Density, volume per atom, minimum direct gap and formation energy of crystals that contain nitrogen

The table lists density, volume per atom, minimum direct gap and formation energy for 8 crystals that contain nitrogen. All values were calculated with PBE in VASP.

| crystal | structure | density (g/cm³) | volume per atom (Å³) | minimum direct gap (eV) | formation energy (eV/atom) |
|---|---|---|---|---|---|
| GaInN2 | I-42d | 6.410 | 13.77 | 0.312 | -0.16 |
| B4P3N | R3m | 3.007 | 10.36 | 0.933 | -0.27 |
| ZrGe2N4 | R3m | 5.926 | 11.71 | 0.761 | -0.31 |
| AlInBN3 | Cm | 4.930 | 10.93 | 0.853 | -0.45 |
| Al2InN3 | I4/mmm | 5.713 | 10.21 | 2.809 | -0.49 |
| Si5PbN8 | I-4 | 5.000 | 10.90 | 2.209 | -0.53 |
| AlGa2N3 | R3 | 5.068 | 11.38 | 2.412 | -0.78 |
| BeSiN2 | P3m1 | 3.157 | 8.56 | 3.713 | -1.06 |

Sorted by formation energy, the crystals show a mostly falling minimum direct gap. A crystal with a higher formation energy usually has a smaller minimum direct gap. B4P3N and ZrGe2N4 break the trend. The formation energy is higher for B4P3N (-0.27 eV/atom) than for ZrGe2N4 (-0.31 eV/atom). The minimum direct gap is larger for B4P3N (0.933 eV) than for ZrGe2N4 (0.761 eV). BeSiN2 has the largest minimum direct gap in the table, 3.713 eV. The smallest minimum direct gap belongs to GaInN2, with 0.312 eV.